The entries of the following table give the distance to the site's neighbours, density of states near the Fermi level and change in volume per atom of 13 point defects in crystals that contain boron, as computed with r2SCAN+rVV10 in the unnamed plane-wave code.

```
crystal   crystal structure                      defect  mean distance to neighbours (Å)  DOS within 0.4 eV of the Fermi level (states/eV per atom)  change in volume (%)
AlBP2                  C2/m   S-doped, cell of 48 atoms                           2.2794                                                      0.084                  0.29
WB2                P6_3/mmc   V-doped, cell of 48 atoms                           2.3003                                                      0.254                 −0.58
NiB                    Cmcm                    8.33% Cu                           2.1905                                                      0.300                  0.91
YB4                  P4/mbm  Zr-doped, cell of 40 atoms                           2.7905                                                      0.112                 −1.08
ThCr2B6                Immm                     16.7% F                           2.1734                                                      0.341                 10.59
Ru2B3              P6_3/mmc  Ag-doped, cell of 40 atoms                           2.2739                                                      0.215                  1.23
ThNi2B2C             I4/mmm  Fe-doped, cell of 30 atoms                           2.0463                                                      0.478                 −0.07
Fe2B                 I4/mcm  Al-doped, cell of 24 atoms                           2.3019                                                      0.473                  5.05
Ni2B                 I4/mcm   N-doped, cell of 24 atoms                           2.1462                                                      0.624                  0.56
MgB2                 P6/mmm  Sn-doped, cell of 72 atoms                           2.5292                                                      0.208                  0.62
Co2B                 I4/mcm  Al-doped, cell of 24 atoms                           2.2507                                                      0.685                  4.59
Mo5SiB2              I4/mcm                      10% Cr                           2.3373                                                      0.623                 −2.18
Fe5SiB2              I4/mcm   C-doped, cell of 32 atoms                           2.1177                                                      0.534                 −0.14
```

At 10.59 %, the change in volume per atom of ThCr2B6 with 16.7% F is largest among these crystals, and at −2.18 %, that of Mo5SiB2 with 10% Cr is smallest. Neither a rising nor a falling tendency of the distance to the site's neighbours with the change in volume per atom can be made out in these data.